# Bulk modulus, density, mean nearest-neighbour distance and formation energy for a set of crystals of space group Pm-3

For 6 crystals of space group Pm-3, we calculated the bulk modulus, density, mean nearest-neighbour distance and formation energy with PBEsol in VASP, and the results are collected in the table below.

| crystal | bulk modulus (GPa) | density (g/cm³) | mean nearest-neighbour distance (Å) | formation energy (eV/atom) |
|---|---|---|---|---|
| Nb6BiSb | 181.6 | 10.1 | 2.69 | −0.1866 |
| Nb6AlAs | 182.2 | 8.2 | 2.62 | −0.3095 |
| Ta6SiGe | 209.5 | 14.9 | 2.61 | −0.2478 |
| Nb6CoRh | 213.8 | 9.2 | 2.59 | −0.1695 |
| V6PdPt | 228.1 | 9.4 | 2.44 | −0.3055 |
| AlPtMo6 | 268.1 | 11.0 | 2.51 | −0.1974 |

Nb6BiSb shows the largest mean nearest-neighbour distance in the set, 2.69 Å, and V6PdPt the smallest, 2.44 Å. There is a clear tendency for the mean nearest-neighbour distance to be smaller in crystals whose bulk modulus is higher. One departure from this trend involves AlPtMo6 and V6PdPt: although the bulk modulus of AlPtMo6 is higher (268.1 GPa versus 228.1 GPa), its mean nearest-neighbour distance, 2.51 Å, is larger than that of V6PdPt, 2.44 Å.